Listed below are 13 single layers that contain oxygen together with their electron affinity, ionisation energy and band gap, as calculated with HSE06@PBE in GPAW 26.7.0. Before these calculations, all structures were relaxed with PBE.

```
crystal  electron affinity (eV)  ionisation energy (eV)  band gap (eV)
SnO2                        5.6                   9.655          4.093
BrO3                        6.8                   9.405          2.579
PbO2                        7.0                   9.326          2.299
IO3                         5.9                   9.319          3.408
Hg2MoO4                     4.1                   7.669          3.533
Hg2WO4                      3.2                   7.236          4.014
MoO2                        5.3                   6.989          1.670
TeO2                        3.1                   6.844          3.704
SnO                         2.1                   6.029          3.921
MgH2O2                      1.0                   5.988          5.000
SrBi2O4                     1.8                   5.848          4.079
Bi2Se2O                     4.2                   5.705          1.501
Pb4SO3                      2.5                   5.056          2.587
```

Crystals with a higher ionisation energy mostly show a larger electron affinity too, even if a few do not follow this pattern. A counterexample is provided by TeO2 and Bi2Se2O. With an ionisation energy of 6.844 eV, TeO2 lies above Bi2Se2O at 5.705 eV, but its electron affinity, at 3.1 eV, is smaller than the 4.2 eV found for Bi2Se2O. The ionisation energy is highest for SnO2 (9.655 eV) and lowest for Pb4SO3 (5.056 eV).